### Log entry: density of states near the Fermi level, formation energy and mean nearest-neighbour distance of crystals of space group P-6m2

For 7 crystals of space group P-6m2 I ran RPBE calculations in Quantum ESPRESSO to get the density of states near the Fermi level, formation energy and mean nearest-neighbour distance. The values are in the table.

```json
[
  {"crystal": "TaNbC2", "DOS within 0.2 eV of the Fermi level (states/eV per atom)": 0.857, "formation energy (eV/atom)": -0.213, "mean nearest-neighbour distance (Å)": 2.281},
  {"crystal": "WMoN2", "DOS within 0.2 eV of the Fermi level (states/eV per atom)": 0.558, "formation energy (eV/atom)": -0.059, "mean nearest-neighbour distance (Å)": 2.186},
  {"crystal": "VWN2", "DOS within 0.2 eV of the Fermi level (states/eV per atom)": 0.517, "formation energy (eV/atom)": -0.548, "mean nearest-neighbour distance (Å)": 2.137},
  {"crystal": "Cd2BiCl", "DOS within 0.2 eV of the Fermi level (states/eV per atom)": 0.292, "formation energy (eV/atom)": -0.316, "mean nearest-neighbour distance (Å)": 2.979},
  {"crystal": "TaNbP2", "DOS within 0.2 eV of the Fermi level (states/eV per atom)": 0.183, "formation energy (eV/atom)": -0.947, "mean nearest-neighbour distance (Å)": 2.553},
  {"crystal": "HfWN2", "DOS within 0.2 eV of the Fermi level (states/eV per atom)": 0.144, "formation energy (eV/atom)": -0.695, "mean nearest-neighbour distance (Å)": 2.218},
  {"crystal": "TaNbN2", "DOS within 0.2 eV of the Fermi level (states/eV per atom)": 0.061, "formation energy (eV/atom)": -0.993, "mean nearest-neighbour distance (Å)": 2.242}
]
```

Where the formation energy is higher, the density of states near the Fermi level is usually higher too. The rule is not strict. I note WMoN2 as an exception. Against TaNbC2, it has the higher formation energy (-0.059 eV/atom against -0.213 eV/atom), while its density of states near the Fermi level is lower (0.558 states/eV per atom against 0.857 states/eV per atom). The density of states near the Fermi level runs from 0.061 states/eV per atom for TaNbN2 up to 0.857 states/eV per atom for TaNbC2.